### The minimum direct gaps of crystals of three elements

Below, the minimum direct gaps of 11 crystals of three elements are shown. These values were obtained from HSE06@PBE calculations in GPAW. A separate method, PBE+D3(BJ), was used earlier to relax the structures. The mean atomic mass is not a result of the calculations. It follows from the formula.

```
crystal   structure  minimum direct gap (eV)  mean atomic mass (u)
LiHO         P4/nmm                      6.1                     8
MgCdCl4        C2/m                      5.4                    46
AgSO3        P2_1/m                      2.8                    38
K2AuF5         Cmcm                      2.8                    46
ZrHfS4        P-3m1                      2.6                    66
HfSeS        P6_3mc                      2.5                    97
HfSnS4         P3m1                      2.5                    71
Hf3SeS5        P3m1                      2.3                    86
HfSn2S6        C2/m                      1.8                    68
Sn3Se4S2         R3                      1.5                    82
ZnHg2Se3         C2                      1.4                   117
```

Of all entries, the minimum direct gap of LiHO is largest (6.1 eV). That of ZnHg2Se3 is smallest (1.4 eV). On the whole, the minimum direct gap is smaller in crystals whose mean atomic mass is higher. The trend is not without exceptions. Against this tendency, the minimum direct gap of HfSeS (2.5 eV) is larger than that of HfSn2S6 (1.8 eV), although HfSeS has a higher mean atomic mass (97 u against 68 u). A mean minimum direct gap of 2.3 eV is obtained for the 7 crystals that contain sulfur. The remaining crystals give 3.9 eV.